**Band gap, volume per atom and density for a set of crystals that contain fluorine**

Here we collect calculated values of the band gap, volume per atom and density for 13 crystals that contain fluorine. Every value comes from r2SCAN+rVV10 calculations run in VASP 6.6.1.

```
crystal,band gap (eV),volume per atom (Å³),density (g/cm³)
Ag2F (CdI2 type),0.000,14.5,8.9
InF (rock salt),0.961,20.1,5.5
HgF2 (fluorite),1.381,14.2,9.3
MnSb2F12 (P-1),2.435,13.1,4.5
TlF (Pbcm),3.099,20.4,9.1
SnPbF4 (C222_1),3.446,16.9,6.6
K2HF (P4/mmm),4.475,19.7,2.1
MoF6 (Im-3m),4.619,17.5,2.8
LaOF (half-Heusler),5.356,15.6,6.2
NaF (zinc blende),6.235,15.9,2.2
NaF (P6_3/mmc),6.303,14.4,2.4
Li2ClF (P4/mmm),7.213,12.5,2.3
KHF2 (R-3m),7.289,16.6,2.0
```

As a general trend, a crystal with a higher density tends to have a smaller band gap. One case running against this is TlF, whose density (9.1 g/cm³) exceeds that of InF (5.5 g/cm³) while its band gap (3.099 eV) is larger than that of InF (0.961 eV). A further exception is NaF (P6_3/mmc), which has a higher density than K2HF (2.4 g/cm³ compared with 2.1 g/cm³) but a larger band gap (6.303 eV compared with 4.475 eV). The largest band gap in the table belongs to KHF2, at 7.289 eV, and the smallest to Ag2F, at 0.000 eV.